Here we report calculated formation energy, Poisson's ratio and transverse speed of sound for 15 crystals that contain strontium. All values come from SevenNet-0 calculations run in SevenNet.

```
crystal        structure  formation energy (eV/atom)  Poisson's ratio  transverse speed of sound (km/s)
BaSr2Hf3O9        P4/mmm                       -3.41           0.2565                              3.55
Sr2HfTiO6          Fm-3m                       -3.29           0.2645                              3.88
Sr3Hf2TaO9         P-3m1                       -3.21           0.3019                              3.11
SrPbF4              R-3m                       -3.15           0.3059                              2.15
BaSrHfSnO6          P2/m                       -2.83           0.2609                              3.45
Sr3BPO3         P6_3/mmc                       -2.34           0.2546                              2.78
Sr3PbO4            Pm-3m                       -2.32           0.2792                              2.48
BaSr3In4O10           P1                       -2.13           0.3167                              2.68
SrEuSe2           P4/mmm                       -2.07           0.2673                              2.08
SrCaRu2O6           Imm2                       -1.80           0.3873                              2.58
SrCaMg2O8            P-1                       -1.75           0.3149                              3.05
BaSrPb2O6         P4/mmm                       -1.69           0.3169                              2.36
Sr2Pd4BiAsP2        Amm2                       -0.76           0.4042                              1.46
Ba2Na4SrCaBi4       C2/m                       -0.72           0.3071                              1.34
Ba2SrCaCu4Bi4       C2/m                       -0.55           0.3333                              1.42
```

Crystals with a higher Poisson's ratio mostly show a higher formation energy too, although not every pair need follow this. SrCaRu2O6 and Ba2Na4SrCaBi4 run against this pattern. SrCaRu2O6 has the higher Poisson's ratio (0.3873 vs. 0.3071), and still its formation energy, -1.80 eV/atom, is lower than the -0.72 eV/atom found for Ba2Na4SrCaBi4.